## Crystals of 5 elements compared by band gap and formation energy

Below are 9 crystals of 5 elements. Their band gap and formation energy were calculated using r2SCAN as implemented in VASP. Unlike the other columns, the mean atomic mass comes straight from the formula rather than from the calculations.

| crystal | band gap (eV) | mean atomic mass (u) | formation energy (eV/atom) |
|---|---|---|---|
| ScAlSnPbO6 (R3) | 2.809 | 49 | −2.515 |
| Cd2Ge2Te2SeS (Pmm2) | 0.000 | 92 | −0.308 |
| BaSrHfGeO6 (F-43m) | 4.931 | 57 | −3.123 |
| Mg3ScAl3In2O12 (Cm) | 3.755 | 30 | −2.944 |
| ZnCd3TeSe2S (Pm) | 0.859 | 90 | −0.715 |
| K2LaScNb4O12 (I4/mmm) | 0.000 | 41 | −2.895 |
| ScAl2GeNO (R-3m) | 0.000 | 34 | −1.460 |
| CsAg2IBrCl (Pmmn) | 2.663 | 98 | −1.056 |
| Y4HfTi2SnO14 (C2/m) | 3.502 | 44 | −3.558 |

The formation energy generally runs against the band gap: where one is larger, the other is usually lower. Not every pair fits. CsAg2IBrCl has a band gap of 2.663 eV and K2LaScNb4O12 one of 0.000 eV, yet the formation energy of CsAg2IBrCl (−1.056 eV/atom) is higher than that of K2LaScNb4O12 (−2.895 eV/atom). Of the crystals listed, 6 contain oxygen. Their mean formation energy is −2.749 eV/atom, compared with −0.693 eV/atom for the rest.